Calculations with PBE in CP2K supplied the minimum optical phonon frequency, maximum zone-centre phonon frequency without LO shift and mean nearest-neighbour distance shown below for 7 crystals that contain oxygen.

| crystal | structure | min. optical phonon at Γ (cm⁻¹) | max. phonon at Γ, no LO shift (cm⁻¹) | mean nearest-neighbour distance (Å) |
|---|---|---|---|---|
| CuAgO | half-Heusler | -232.6 | 118 | 2.3895 |
| CaTiSO2 | P4/mmm | -264.5 | 432 | 2.2158 |
| AlInO3 | R3m | 178.0 | 632 | 1.9604 |
| HfTiPb2O6 | Pmm2 | -46.1 | 706 | 2.0511 |
| Sr2ZrPbO6 | P4/mmm | -49.2 | 717 | 2.2774 |
| YTaO4 | I4_1/amd | 84.5 | 902 | 1.9194 |
| GePbB2O6 | R-3 | 89.7 | 1189 | 1.5666 |

As a rule, though not without exceptions, the crystals whose minimum optical phonon frequency is higher have the smaller mean nearest-neighbour distance. The tendency does not hold for CuAgO and CaTiSO2. With a minimum optical phonon frequency of -232.6 cm⁻¹, CuAgO exceeds CaTiSO2 (-264.5 cm⁻¹), while its mean nearest-neighbour distance of 2.3895 Å is larger than the 2.2158 Å of CaTiSO2. The mean nearest-neighbour distance ranges from 1.5666 Å for GePbB2O6 to 2.3895 Å for CuAgO.

An imaginary phonon frequency is listed here as a negative number. Its presence shows that the structure, as given, is not stable.